**Calculated band gaps of crystals that contain barium**

Using Quantum ESPRESSO 7.5 with AM05, I obtained band gaps for 9 crystals that contain barium. These are listed in the table. I took the crystal structures from a previous relaxation with PBE. The column with the mean atomic mass comes from the formulas, not from the calculations.

| crystal | structure | band gap (eV) | mean atomic mass (u) |
|---|---|---|---|
| BaSrTi2O6 | P4/mmm | 1.776 | 41.7 |
| BaTi2SnO6 | Pmm2 | 1.793 | 44.8 |
| Ba2NbAlO6 | P4/mmm | 0.337 | 49.1 |
| Ba3ZrSn2O9 | Cmmm | 1.742 | 59.0 |
| BaSnO3 | cubic perovskite | 0.330 | 60.8 |
| BaSn2PbO6 | P4/mmm | 0.572 | 67.8 |
| Ba2BiSbS6 | C2/m | 0.000 | 79.8 |
| BaSrCrBiSe6 | F-43m | 0.000 | 96.0 |
| BaCaBi2Sb2 | Cm | 0.000 | 139.8 |

Averaged over the 6 crystals that contain oxygen, the band gap is 1.092 eV, against 0.000 eV for the remaining ones. Sorting by mean atomic mass shows a tendency: the crystals with a higher mean atomic mass mostly have a smaller band gap. An exception is BaTi2SnO6: its mean atomic mass (44.8 u) is higher than that of BaSrTi2O6 (41.7 u), yet its band gap (1.793 eV) is larger than that of BaSrTi2O6 (1.776 eV).

I note that calculations like these cannot tell which of the crystals can be made. Some of them exist only on paper.